Listed below are 12 zirconium-doped crystals that contain carbon together with their density of states near the Fermi level, change in volume per atom and distance to the site's neighbours. Each value is the result of a PBEsol calculation performed in the unnamed code.

```
crystal    crystal structure                      defect  DOS within 0.4 eV of the Fermi level (states/eV per atom)  change in volume (%)  mean distance to neighbours (Å)
Ti3AlC2             P6_3/mmc  Zr-doped, cell of 48 atoms                                                       0.32                   1.1                            2.181
Ta2Nb2C3                 R3m  Zr-doped, cell of 28 atoms                                                       0.38                   1.0                            2.219
Sc2C               CdI2 type  Zr-doped, cell of 27 atoms                                                       0.83                  −0.4                            2.221
HfTi3CN3                 R3m  Zr-doped, cell of 32 atoms                                                       0.34                   0.2                            2.226
Ti7TaC4                  R3m  Zr-doped, cell of 48 atoms                                                       0.55                   0.9                            2.228
HfTi2CN2                Imm2  Zr-doped, cell of 30 atoms                                                       0.33                   1.8                            2.231
Ta2GaC              P6_3/mmc  Zr-doped, cell of 32 atoms                                                       0.35                   0.9                            2.246
Ta4VC5                  R-3m  Zr-doped, cell of 40 atoms                                                       0.36                   0.7                            2.261
HfNbCN                   R3m  Zr-doped, cell of 28 atoms                                                       0.30                   1.0                            2.264
TaNbC2                    Cm  Zr-doped, cell of 24 atoms                                                       0.33                   1.1                            2.273
HfTaCN                    Cm  Zr-doped, cell of 24 atoms                                                       0.26                   0.3                            2.278
Hf4TiC2N3                R3m  Zr-doped, cell of 30 atoms                                                       0.25                   0.3                            2.307
```

Of the crystals in the table, Zr-doped HfTi2CN2 has the largest change in volume per atom at 1.8 %, and Zr-doped Sc2C the smallest at −0.4 %. In this table, the change in volume per atom shows no clear dependence on the density of states near the Fermi level.